Crystals of space group Pmn2_1 that contain silver: minimum optical phonon frequency, lattice parameter c and volume per atom

The table lists the minimum optical phonon frequency, lattice parameter c and volume per atom of 8 crystals of space group Pmn2_1 that contain silver, calculated with PET-OMAD-S in UPET 0.3.1.

| crystal | min. optical phonon at Γ (cm⁻¹) | c (Å) | volume per atom (Å³) |
|---|---|---|---|
| CuAg2Pb | 43.00 | 5.7986 | 18.178 |
| InCuAg2 | 56.08 | 5.7452 | 16.345 |
| CuAg2Sb | 50.47 | 5.8776 | 17.297 |
| Zn2GaAgS4 | 45.21 | 6.3181 | 20.070 |
| Cu2AgSn | 55.05 | 5.5476 | 15.287 |
| GaAgHg2S4 | 21.84 | 6.6159 | 23.061 |
| AgIrSi2 | 76.76 | 6.1091 | 15.092 |
| CuAgAs2S2 | 17.77 | 5.5692 | 20.721 |

The table shows a tendency for the volume per atom to decrease as the minimum optical phonon frequency increases. InCuAg2 and Cu2AgSn go against this tendency: InCuAg2 has the higher minimum optical phonon frequency (56.08 cm⁻¹ against 55.05 cm⁻¹), yet its volume per atom is larger (16.345 Å³ against 15.287 Å³). Crystals that contain sulfur (3 of them) reach a mean minimum optical phonon frequency of 28.27 cm⁻¹, against 56.27 cm⁻¹ for the rest. CuAgAs2S2 shows the lowest minimum optical phonon frequency, 17.77 cm⁻¹, and AgIrSi2 the highest, 76.76 cm⁻¹.